# Shear modulus, Debye temperature and density of crystals of two elements

For each of 7 crystals of two elements, the shear modulus, Debye temperature and density were calculated with PET-OMAD-S, using UPET, and are entered in the table.

```
crystal,structure,shear modulus (GPa),elastic Debye temperature (K),density (g/cm³)
BaLi,CsCl type,6,140.3,3.0
Ca5Bi3,P6_3/mcm,24,218.9,5.5
In2Ru,Fddd,46,272.6,10.2
Si5Ge,C2/m,48,496.1,2.9
GaRh,CsCl type,62,340.0,10.7
TaP,rock salt,64,319.6,11.1
OsP4,P2_1/c,101,512.2,6.8
```

There is a general tendency here for a higher Debye temperature to go with a higher shear modulus. The trend fails for Si5Ge and TaP. Although the Debye temperature of Si5Ge is higher (496.1 K, against 319.6 K), its shear modulus is lower, at 48 GPa against 64 GPa. Of all entries, OsP4 shows the highest shear modulus (101 GPa) and BaLi the lowest (6 GPa).